**Density and lattice parameter a of crystals of space group P-43m that contain tellurium**

This table covers 8 crystals of space group P-43m that contain tellurium. Their density and lattice parameter a were calculated in UPET 0.3.1 at the PET-MAD-S 1.6 level.

| crystal | density (g/cm³) | a (Å) |
|---|---|---|
| Y4P2Te3 | 4.08 | 6.88 |
| Mg3CdTe4 | 4.24 | 6.48 |
| Li2Zn3Te4 | 5.01 | 6.21 |
| Cd4TeS3 | 5.06 | 6.05 |
| Zn4Te3S | 5.38 | 5.93 |
| Cd4Te3S | 5.51 | 6.39 |
| Cd4TeSe3 | 5.56 | 6.24 |
| CdHg3Te4 | 7.17 | 6.57 |

- Of all entries, Y4P2Te3 has the largest lattice parameter a, at 6.88 Å, and Zn4Te3S the smallest, at 5.93 Å.
- Here the density does not follow the lattice parameter a in any obvious way.
- The 3 crystals that contain sulfur have a mean lattice parameter a of 6.12 Å, the others 6.48 Å.